The volume per atom, minimum direct gap and maximum zone-centre phonon frequency without LO shift given below were computed for 11 crystals of three elements at the PBEsol level, with the unnamed plane-wave code used for all runs.

```
crystal          structure  volume per atom (Å³)  minimum direct gap (eV)  max. phonon at Γ, no LO shift (cm⁻¹)
BaW2Se6               C2/m                 27.50                      0.4                                279.62
Al5InAs6              Pmm2                 23.62                      1.2                                373.82
CaSnF6               Fm-3m                 18.70                      5.6                                609.76
RbCaF3    cubic perovskite                 17.46                      6.6                                399.74
B6Sb5P                P31m                 16.55                      1.0                                694.67
W3MoO12                 P4                 13.51                      0.7                               1049.96
Be4S3O               P-43m                 12.05                      2.3                                702.51
AlIn3O6                 R3                 11.54                      1.9                                627.06
MgZrN2                R-3m                 11.32                      2.0                                626.31
HfGe2N4                R3m                 11.20                      1.0                                867.33
NaAlO2                R-3m                  9.47                      4.9                                664.97
```

Volume per atom and maximum zone-centre phonon frequency without LO shift run roughly against each other: the crystals with a larger volume per atom mostly have a lower maximum zone-centre phonon frequency without LO shift. Exceptions exist, such as W3MoO12 compared with NaAlO2. The volume per atom of W3MoO12 (13.51 Å³) is larger than that of NaAlO2 (9.47 Å³), but its maximum zone-centre phonon frequency without LO shift (1049.96 cm⁻¹) is higher than 664.97 cm⁻¹. This is also observed for B6Sb5P and MgZrN2. Here, B6Sb5P is found to have the larger volume per atom of the two (16.55 Å³, against 11.32 Å³ for MgZrN2), but a maximum zone-centre phonon frequency without LO shift of 694.67 cm⁻¹, which is higher than the 626.31 cm⁻¹ of MgZrN2. When only the 4 crystals that contain oxygen are considered, the mean maximum zone-centre phonon frequency without LO shift is 761.12 cm⁻¹. The rest average 550.18 cm⁻¹.